Calculated Debye temperature, maximum zone-centre phonon frequency without LO shift, Poisson's ratio and Young's modulus for crystals that contain tin

Using VASP 6.6.1 and PBEsol, the Debye temperature, maximum zone-centre phonon frequency without LO shift, Poisson's ratio and Young's modulus were calculated for 15 crystals that contain tin. The results are tabulated below.

| crystal | elastic Debye temperature (K) | max. phonon at Γ, no LO shift (cm⁻¹) | Poisson's ratio | Young's modulus (GPa) |
|---|---|---|---|---|
| Si3SnO8 (Cmmm) | 892 | 892.9 | 0.244 | 401.41 |
| Si2GeSnO8 (Imm2) | 757 | 881.6 | 0.270 | 327.09 |
| HfTiSn2O8 (C2/m) | 548 | 762.4 | 0.296 | 253.22 |
| Sr2ZrSnO6 (Fm-3m) | 549 | 828.1 | 0.262 | 231.73 |
| Mg4TiSnO8 (F-43m) | 632 | 735.8 | 0.291 | 195.88 |
| Si9Sn (I-4) | 523 | 496.7 | 0.233 | 138.19 |
| CoAuSn2 (P-3m1) | 263 | 230.1 | 0.324 | 126.88 |
| InNiSn (half-Heusler) | 282 | 180.6 | 0.299 | 112.71 |
| Si5Sn2C (Cmm2) | 402 | 570.9 | 0.286 | 112.11 |
| CuSn (NiAs type) | 276 | 237.3 | 0.312 | 103.55 |
| TiSnO3 (P4mm) | 373 | 769.3 | 0.286 | 98.81 |
| CuAuSn2 (P-3m1) | 217 | 205.9 | 0.345 | 86.06 |
| SrSn2As2 (R-3m) | 255 | 191.3 | 0.229 | 77.12 |
| AuPdSn8 (C222) | 188 | 157.7 | 0.343 | 61.31 |
| SrInSn (P6_3/mmc) | 210 | 163.9 | 0.245 | 57.14 |

Of all entries, Si3SnO8 shows the highest Debye temperature (892 K). At the other end stands AuPdSn8, with 188 K. Taken as a whole, the entries with a higher Young's modulus also show a higher Debye temperature in most cases. One departure concerns CoAuSn2 and TiSnO3. The Young's modulus is 126.88 GPa for CoAuSn2 and 98.81 GPa for TiSnO3, while the Debye temperature is 263 K and 373 K respectively, so the Debye temperature of CoAuSn2 is lower despite the higher Young's modulus. A second departure is seen for HfTiSn2O8 relative to Mg4TiSnO8: the Young's modulus of HfTiSn2O8 is higher, 253.22 GPa versus 195.88 GPa, whereas its Debye temperature is lower, 548 K versus 632 K. Of the crystals in the table, 6 contain oxygen. Their mean Debye temperature is 625 K, while that of the rest is 291 K.